Calculated lattice parameter a, shear modulus and effective electron mass for crystals with the fluorite structure

For 9 crystals with the fluorite structure, the table gives the lattice parameter a, shear modulus and effective electron mass as calculated with PBE using Quantum ESPRESSO 7.5.

```
crystal  a (Å)  shear modulus (GPa)  electron mass (mₑ)
HgF2     5.651                  9.0                 0.3
CdF2     5.489                 27.1                 0.4
SrCl2    7.039                 13.2                 0.4
BaCl2    7.392                 11.6                 0.4
PbCl2    7.060                 11.1                 0.5
SrI2     8.063                  6.9                 0.5
CaF2     5.508                 38.2                 0.6
PbF2     5.998                 22.8                 0.7
HfO2     5.079                112.2                 0.8
```

The highest shear modulus is found for HfO2 and the lowest for SrI2, with 112.2 GPa and 6.9 GPa. Crystals with a higher shear modulus tend to have a smaller lattice parameter a, though not in every case. Compared with HgF2, SrCl2 has the higher shear modulus (13.2 GPa against 9.0 GPa) and still the larger lattice parameter a (7.039 Å against 5.651 Å).